This brief collects calculated values of minimum direct gap and ionisation energy for 13 films with (11-20) faces that contain oxygen. All calculations were done with PBE0@PBE in GPAW. The crystal structures had been relaxed with PBEsol before these calculations.

| crystal | crystal structure | film | minimum direct gap (eV) | ionisation energy (eV) |
|---|---|---|---|---|
| LaAlO3(11-20) | R-3c | 10.7 Å | 6.236 | 7.826 |
| Al2O3(11-20) | R-3 | 9.6 Å | 6.233 | 9.053 |
| LiTaO3(11-20) | R3c | 10.3 Å | 6.051 | 8.393 |
| Al3GaO6(11-20) | R-3 | 4.8 Å | 5.521 | 8.623 |
| K2SBr2O5(11-20) | – | 12 Å, S at the surface | 5.301 | 7.620 |
| MgGeO3(11-20) | R-3 | 9.9 Å | 5.132 | 8.684 |
| LaYO3(11-20) | P3m1 | 5.7 Å | 4.872 | 5.405 |
| TaAgO3(11-20) | R-3c | 5.5 Å | 4.817 | 7.133 |
| MgZnO2(11-20) | R3m | 9.7 Å | 4.492 | 7.420 |
| Sr2SO(11-20) | R-3m | 7.8 Å | 3.955 | 5.310 |
| LiInO2(11-20) | R-3m | 4.8 Å | 3.583 | 6.719 |
| CdSnO3(11-20) | R-3 | 5.5 Å | 3.510 | 8.267 |
| LiBiO3(11-20) | R-3c | 10.8 Å | 1.948 | 9.094 |

The ionisation energy is highest for LiBiO3(11-20) and lowest for Sr2SO(11-20), with values of 9.094 eV and 5.310 eV. No clear trend links the ionisation energy to the minimum direct gap in the data shown.